**Results for crystals of space group R3m: elastic constant C12, formation energy, lattice thermal conductivity at 300 K and shear modulus**

For 12 crystals of space group R3m, the elastic constant C12, formation energy, lattice thermal conductivity at 300 K and shear modulus were calculated with PBEsol in the unnamed code. The values are collected in the following table.

| crystal | C12 (GPa) | formation energy (eV/atom) | lattice thermal conductivity at 300 K (W/(m K)) | shear modulus (GPa) |
|---|---|---|---|---|
| Ga2In5P7 | 45.12 | -0.2382 | 26.37 | 36 |
| Hg5Se4S | 42.75 | -0.2010 | 0.91 | 14 |
| Mg2Cd2TeS3 | 40.61 | -0.9174 | 4.07 | 16 |
| Ga7Sb2As2P3 | 39.54 | -0.2451 | 14.74 | 41 |
| In7As6P | 39.32 | -0.1906 | 18.68 | 27 |
| Zn5Te2Se3 | 39.14 | -0.5351 | 9.94 | 26 |
| Cd5Te2Se2S | 37.51 | -0.4803 | 3.73 | 15 |
| Al7Sb6As | 35.28 | -0.1496 | 25.16 | 30 |
| Ga7Sb6As | 32.84 | -0.1353 | 17.81 | 32 |
| Al3GaInSb5 | 32.08 | -0.0962 | 12.97 | 27 |
| Ga4In3Sb7 | 30.61 | -0.0755 | 8.91 | 24 |
| In7Sb6As | 30.46 | -0.0814 | 8.29 | 21 |

The elastic constant C12 ranges from 30.46 GPa for In7Sb6As to 45.12 GPa for Ga2In5P7. In general, a higher formation energy goes with a lower elastic constant C12, although the trend is not strict.

Hg5Se4S and Zn5Te2Se3 run against this tendency. Hg5Se4S has the higher formation energy of the two (-0.2010 eV/atom and -0.5351 eV/atom), while its elastic constant C12 is higher (42.75 GPa and 39.14 GPa). Likewise, Ga2In5P7 has a higher formation energy than Mg2Cd2TeS3 (-0.2382 eV/atom versus -0.9174 eV/atom), while its elastic constant C12 is higher, at 45.12 GPa against 40.61 GPa. Along Al7Sb6As 35.28 GPa, Ga7Sb6As 32.84 GPa, In7Sb6As 30.46 GPa, where only one element changes down its group, the elastic constant C12 decreases throughout.